Computed effective electron mass, minimum direct gap and effective hole mass for crystals that contain selenium

The effective electron mass, minimum direct gap and effective hole mass shown here for 9 crystals that contain selenium were not measured but calculated, with TASK as implemented in VASP 6.6.1. The crystal structures had been relaxed beforehand with HSE06. The column for the mean atomic mass was determined by the formula of each compound, not by the calculations.

```
crystal,mean atomic mass (u),electron mass (mₑ),minimum direct gap (eV),hole mass (mₑ)
Na3AsSe4 (I-43m),57.47,0.56,1.571,0.86
Ca6SeS5 (P-62m),39.98,0.55,4.144,0.59
BeSe (zinc blende),43.99,0.34,6.359,0.38
SrAlGaSe4 (P4/nbm),71.46,0.33,3.249,0.79
Al2CuAsSe2 (I-4m2),58.40,0.32,1.868,0.66
MgSe (wurtzite),51.64,0.26,5.062,0.72
MgZnSe2 (R3m),61.91,0.21,3.258,0.50
ZnAlAsSe (R3m),61.56,0.19,2.887,0.33
In2Ag2TeSe3 (C2),101.24,0.12,1.025,0.29
```

Among these crystals, In2Ag2TeSe3 had the smallest effective electron mass (0.12 mₑ) and Na3AsSe4 the largest (0.56 mₑ). In most cases, a larger effective hole mass was accompanied by a larger effective electron mass. An exception to this tendency was MgSe: its effective hole mass was larger than that of BeSe (0.72 mₑ against 0.38 mₑ), yet its effective electron mass was smaller (0.26 mₑ against 0.34 mₑ).